Minimum direct gap, formation energy and mean nearest-neighbour distance for a set of crystals that contain titanium

Data: minimum direct gap, formation energy and mean nearest-neighbour distance of 6 crystals that contain titanium, each value calculated in VASP 6.6.1 with AM05.

| crystal | minimum direct gap (eV) | formation energy (eV/atom) | mean nearest-neighbour distance (Å) |
|---|---|---|---|
| TiSiC2 (R3m) | 1.35 | -0.05 | 1.93 |
| TiSiC2 (P6_3mc) | 0.99 | -0.08 | 1.91 |
| TiPdGe (half-Heusler) | 1.52 | -0.64 | 2.55 |
| Ti4PdPt3Ge4 (P-43m) | 0.86 | -0.82 | 2.55 |
| Ti2Pt2SiGe (P-4m2) | 0.88 | -0.93 | 2.54 |
| TiS2 (Pca2_1) | 0.41 | -1.09 | 2.35 |

Crystals with a larger minimum direct gap mostly have a higher formation energy as well. An exception: TiPdGe, with a larger minimum direct gap than TiSiC2 (R3m) (1.52 eV against 1.35 eV), has a formation energy of -0.64 eV/atom, which is lower than the -0.05 eV/atom of TiSiC2 (R3m).